Work function and density of states near the Fermi level for a set of films with (010) faces

Calculations with PW91, carried out in Quantum ESPRESSO, give the work function and density of states near the Fermi level of the 9 films with (010) faces listed below. Relaxed structures were taken from a prior step with PBE.

```
crystal       crystal structure                    film  work function (eV)  DOS within 0.2 eV of the Fermi level (states/eV per atom)
HfTi3N4(010)               C2/m                   7.7 Å                 3.2                                                       0.57
Al3Ag(010)                 C2/m                   5.9 Å                 4.3                                                       0.61
TaWN2(010)               Pmc2_1                  17.5 Å                 4.4                                                       0.42
TaWMo2(010)                Cmm2                  11.4 Å                 4.6                                                       0.74
Ni2SiGe(010)             P2_1/m                   6.8 Å                 4.7                                                       0.45
TaNbW2(010)                   –  9 Å, Nb at the surface                 4.7                                                       0.79
TaW(010)                      –  9 Å, Ta at the surface                 4.8                                                       0.81
NiSi(010)                  Pnma                  10.2 Å                 4.8                                                       0.36
PtIrSi2(010)             P2_1/m                   7.2 Å                 4.9                                                       0.43
```

With 4.9 eV, PtIrSi2(010) shows the largest work function of the set, whereas HfTi3N4(010), at 3.2 eV, shows the smallest work function. No clear relation between density of states near the Fermi level and work function appears in this table.